The table below lists the work function, surface energy, mean nearest-neighbour distance and density of states near the Fermi level of 14 films with (0001) faces, as calculated with r2SCAN in VASP 6.6.1.

```
crystal      crystal structure    film  work function (eV)  surface energy (J/m²)  mean nearest-neighbour distance (Å)  DOS within 0.2 eV of the Fermi level (states/eV per atom)
In(0001)                   hcp   7.9 Å                 4.1                    0.3                               3.2753                                                        0.5
BaPb3(0001)               R-3m  14.2 Å                 3.2                    0.4                               3.3735                                                        0.5
Li(0001)                  R-3m   7.4 Å                 3.4                    0.5                               2.9598                                                        0.5
La(0001)                   hcp   6.0 Å                 3.3                    0.7                               3.5678                                                        1.5
Ag(0001)              P6_3/mmc  11.7 Å                 4.4                    0.9                               2.8954                                                        0.3
Al(0001)              P6_3/mmc  11.8 Å                 4.1                    0.9                               2.8081                                                        0.4
Ni3S2(0001)                R32   7.0 Å                 5.4                    1.4                               2.2024                                                        1.0
Ti3Pb(0001)           P6_3/mmc   9.5 Å                 4.2                    1.5                               2.8186                                                        1.4
AlRh3(0001)           P6_3/mmc   8.6 Å                 4.7                    2.0                               2.6056                                                        1.1
Zr(0001)                P6/mmm  11.4 Å                 3.2                    2.2                               2.9903                                                        1.0
NbSi2(0001)             P6_422  11.0 Å                 4.1                    2.4                               2.5774                                                        0.7
Ir3W(0001)            P6_3/mmc   6.6 Å                 5.4                    2.7                               2.6493                                                        0.6
NbMo3(0001)               R-3m   3.7 Å                 3.8                    3.0                               2.4606                                                        0.9
WMo2(0001)           CdI2 type   8.2 Å                 4.1                    3.4                               2.5829                                                        0.8
```

In general, the surface energy decreases as the mean nearest-neighbour distance increases, although the correspondence is not strict. One departure concerns Ir3W(0001) and Ni3S2(0001). With a mean nearest-neighbour distance of 2.6493 Å, Ir3W(0001) exceeds Ni3S2(0001) (2.2024 Å), while its surface energy, at 2.7 J/m², is higher than that of Ni3S2(0001), at 1.4 J/m². A similar exception is presented by Zr(0001) and Al(0001). Of the two, Zr(0001) has the larger mean nearest-neighbour distance (2.9903 Å and 2.8081 Å, respectively), while its surface energy of 2.2 J/m² is nonetheless higher than the value of 0.9 J/m² obtained for Al(0001).